With WC in GPAW, we calculate the minimum direct gap, electron affinity and ionisation energy of 10 films with (11-20) faces and list them below. The calculations start from crystal structures that r2SCAN has already relaxed.

```
crystal           crystal structure   film  minimum direct gap (eV)  electron affinity (eV)  ionisation energy (eV)
B3AsP2(11-20)                  P3m1  6.5 Å                      0.7                    4.86                     5.5
GaInAsN(11-20)                 P3m1  7.5 Å                      0.6                    4.50                     5.1
Ga2PN(11-20)                   P3m1  7.0 Å                      1.1                    4.25                     5.3
Cd2PCl(11-20)                   R3m  6.5 Å                      1.4                    4.01                     5.4
MgBeHgS3(11-20)                P3m1  7.7 Å                      1.9                    3.95                     5.9
InSb(11-20)                wurtzite  4.6 Å                      1.4                    3.48                     4.9
YTlS2(11-20)                   R-3m  5.9 Å                      1.3                    3.33                     4.3
CaZn2P2(11-20)                P-3m1  4.0 Å                      1.7                    2.90                     4.6
Ba2TlPCl2(11-20)              P-6m2  4.4 Å                      0.5                    2.52                     3.0
AlBN2(11-20)                   P3m1  7.1 Å                      2.6                    2.45                     5.0
```

The electron affinity and the ionisation energy mostly go up together in this table. GaInAsN(11-20) and MgBeHgS3(11-20) break the tendency. The electron affinity is larger for GaInAsN(11-20) (4.50 eV, against 3.95 eV), while the ionisation energy is lower for GaInAsN(11-20) (5.1 eV, against 5.9 eV). We find the highest ionisation energy for MgBeHgS3(11-20), at 5.9 eV, and the lowest ionisation energy for Ba2TlPCl2(11-20), at 3.0 eV.